In this exercise we look at 16 crystals that contain sodium. For each one, the Poisson's ratio, density and shear modulus were calculated with PBEsol, using GPAW 26.7.0.

```
crystal	Poisson's ratio	density (g/cm³)	shear modulus (GPa)
NaLiH2 (P4/mmm)	0.147	1.2	28
NaLi2As (Heusler)	0.200	2.8	27
Na2Be2SbAs (P-6m2)	0.211	3.5	29
NaLi7Se4 (P-43m)	0.231	2.8	22
K2Na2HCl3 (I4/mmm)	0.259	1.9	12
NaBr (rock salt)	0.263	3.3	12
Cs2NaInCl6 (Fm-3m)	0.267	3.6	12
Cs2NaInF6 (Fm-3m)	0.281	4.9	20
K7NaS4 (P-43m)	0.307	1.9	9
KNa (CsCl type)	0.320	1.0	2
NaAs (P2_12_12_1)	0.339	3.4	9
Na3AsS4 (P-42_1c)	0.350	2.6	8
NaMg2AlSe4 (I-42m)	0.366	3.3	11
NaAl2AgSe4 (I-4)	0.381	4.1	12
Na3PS4 (I-43m)	0.387	2.3	6
Na2CdSiS4 (I-42m)	0.423	2.7	7
```

If we sort by shear modulus, Na2Be2SbAs comes out on top with 29 GPa and KNa ends up last with 2 GPa. Here the two properties run against each other: where the Poisson's ratio is higher, the shear modulus is usually lower. A departure from this is found for NaAl2AgSe4 and K7NaS4. Although the Poisson's ratio of NaAl2AgSe4 is higher (0.381 versus 0.307), its shear modulus is higher (12 GPa versus 9 GPa). NaMg2AlSe4 and KNa also go against the tendency. The Poisson's ratio of NaMg2AlSe4 is higher (0.366 versus 0.320), and still the shear modulus of NaMg2AlSe4, at 11 GPa, is higher than that of KNa, at 2 GPa. If we pick out the 3 crystals that contain lithium, their mean shear modulus is 26 GPa, compared with 11 GPa for the remaining ones.